## Bulk modulus and mean nearest-neighbour distance of crystals that contain iodine

Here are 9 crystals that contain iodine, and for each one we've got the bulk modulus and mean nearest-neighbour distance, computed with PBE+D3(BJ) using Quantum ESPRESSO.

| crystal | bulk modulus (GPa) | mean nearest-neighbour distance (Å) |
|---|---|---|
| BiSbI3Cl3 (P3) | 10.3 | 2.8358 |
| SbAsI6 (R3) | 13.4 | 2.8909 |
| AlIO (Pmmn) | 47.3 | 2.1591 |
| Mg2IBr3 (P3m1) | 19.4 | 2.7236 |
| SnPbI6 (R3) | 12.0 | 2.9490 |
| In2SbI (P6_3mc) | 16.9 | 2.9307 |
| Cd2I3Cl (R-3m) | 16.9 | 2.8783 |
| Bi2Te2ICl (P3m1) | 23.3 | 3.0537 |
| InSbI3Cl3 (P3) | 11.4 | 2.7178 |

The largest mean nearest-neighbour distance in the table belongs to Bi2Te2ICl, at 3.0537 Å, and the smallest to AlIO, at 2.1591 Å. Between mean nearest-neighbour distance and bulk modulus there's no clear relation in this table.